## Densities of states near the Fermi level of crystals of space group P3m1

Calculations with LDA in CP2K 2026.2 were carried out for 8 crystals of space group P3m1, and the resulting densities of states near the Fermi level are tabulated below. The calculations were based on structures previously relaxed with rVV10. Values of the mean atomic mass derive from the formula rather than from the calculations.

<table>
<tr><th>crystal</th><th>DOS within 0.2 eV of the Fermi level (states/eV per atom)</th><th>mean atomic mass (u)</th></tr>
<tr><td>Si4GeC3</td><td>0.216</td><td>27.6</td></tr>
<tr><td>AlBAsN</td><td>0.147</td><td>31.7</td></tr>
<tr><td>GeSn4C3</td><td>0.233</td><td>72.9</td></tr>
<tr><td>GePb4C3</td><td>0.300</td><td>117.2</td></tr>
<tr><td>ScGaGe2Te5</td><td>0.409</td><td>99.8</td></tr>
<tr><td>AlBSbN</td><td>0.177</td><td>43.4</td></tr>
<tr><td>Si3SnPbC3</td><td>0.241</td><td>55.8</td></tr>
<tr><td>AlBPN</td><td>0.209</td><td>20.7</td></tr>
</table>

ScGaGe2Te5 has the highest density of states near the Fermi level of the table, 0.409 states/eV per atom, and AlBAsN the lowest, 0.147 states/eV per atom. Crystals with a higher density of states near the Fermi level tend to have a higher mean atomic mass as well. An exception is Si4GeC3: its density of states near the Fermi level is higher than that of AlBSbN (0.216 states/eV per atom against 0.177 states/eV per atom), yet its mean atomic mass is lower (27.6 u against 43.4 u). Crystals that contain boron, 3 in number, have a mean density of states near the Fermi level of 0.178 states/eV per atom. For the others the mean is 0.280 states/eV per atom.